# Calculated formation energy and mean nearest-neighbour distance for crystals with the rock-salt structure

For 12 crystals with the rock-salt structure, we calculated the formation energy and mean nearest-neighbour distance with MACE-MPA-0, using MACE. The results are collected in the table that follows.

| crystal | formation energy (eV/atom) | mean nearest-neighbour distance (Å) |
|---|---|---|
| InN | 0.25 | 2.35 |
| AsS | 0.22 | 2.68 |
| CaSi | 0.19 | 3.05 |
| GeSb | 0.13 | 2.91 |
| AsSe | 0.11 | 2.80 |
| CoH | -0.04 | 1.84 |
| CuSe | -0.06 | 2.58 |
| PdO | -0.12 | 2.26 |
| AgBr | -0.45 | 2.93 |
| LiCl | -1.91 | 2.59 |
| NaCl | -1.91 | 2.86 |
| SmS | -2.04 | 2.83 |

Among these crystals, no consistent link between the formation energy and the mean nearest-neighbour distance stands out. The largest mean nearest-neighbour distance belongs to CaSi (3.05 Å), while CoH has the smallest (1.84 Å).